Results for crystals that contain niobium: mean nearest-neighbour distance, formation energy and density

Here are 12 crystals that contain niobium with their mean nearest-neighbour distance, formation energy and density, calculated with r2SCAN using the unnamed plane-wave code. Unlike the other columns, the mean atomic mass is simply worked out from the formula.

| crystal | mean nearest-neighbour distance (Å) | formation energy (eV/atom) | density (g/cm³) | mean atomic mass (u) |
|---|---|---|---|---|
| BaMg3Nb2Al2O12 (I4mm) | 1.9277 | -2.85 | 4.1 | 32.10 |
| NbSn3S8 (R-3m) | 2.5322 | -0.62 | 4.2 | 58.79 |
| TiNbAl12W2 (I4/mmm) | 2.6873 | -0.32 | 5.7 | 52.01 |
| K2TaNbO6 (Fm-3m) | 2.1611 | -2.85 | 5.8 | 44.80 |
| LiZrNbCu (Pmm2) | 2.6277 | 0.22 | 6.5 | 63.65 |
| TiNb2N3 (Cmcm) | 2.1718 | -1.47 | 7.4 | 45.95 |
| TiNb3N4 (Imm2) | 2.1947 | -1.39 | 7.5 | 47.83 |
| Nb3CrN4 (Imm2) | 2.1550 | -1.04 | 7.9 | 48.34 |
| TaNb5N6 (P-6m2) | 2.2070 | -1.30 | 9.5 | 60.79 |
| Nb3Co7Mo3 (R3m) | 2.4697 | 0.00 | 9.7 | 75.32 |
| NbRu4Mo (C2/m) | 2.5943 | 0.12 | 11.1 | 98.86 |
| HfTaNbN3 (I4mm) | 2.1766 | -1.36 | 12.3 | 82.39 |

A mean formation energy of -1.84 eV/atom holds for the 3 crystals that contain tantalum, compared with -0.82 eV/atom for the others. Where the formation energy is higher, the mean nearest-neighbour distance tends to be larger too. Against this, Nb3CrN4 has a higher formation energy than TiNb3N4 (-1.04 eV/atom against -1.39 eV/atom), while its mean nearest-neighbour distance is smaller: 2.1550 Å against 2.1947 Å.